**Computed ionisation energy and surface energy across films that contain oxygen**

Calculations with r2SCAN+D3(BJ)-ATM in the unnamed plane-wave code gave the ionisation energy and surface energy of 8 films that contain oxygen, which are listed here.

```
crystal	crystal structure	film	ionisation energy (eV)	surface energy (J/m²)
HfSiO4(010)	Cmmm	9.8 Å	7.03	1.8
ZrO2(110)	P2_1/c	10.9 Å	6.08	1.6
BSbO4(110)	I4_1/amd	4.4 Å	8.40	1.5
CuScO2(11-20)	R-3m	4.8 Å	4.07	1.5
MoO2(111)	fluorite	8.5 Å	5.31	1.4
La2O3(0001)	P-3m1	6.2 Å	5.80	0.9
ScVO4(001)	I4_1/a	5.3 Å	8.18	0.8
TiO2(101)	I4_1/amd	7.0 Å	7.98	0.7
```

The surface energy ranges from 0.7 J/m² for TiO2(101) to 1.8 J/m² for HfSiO4(010). No consistent relation between the surface energy and the ionisation energy is apparent here.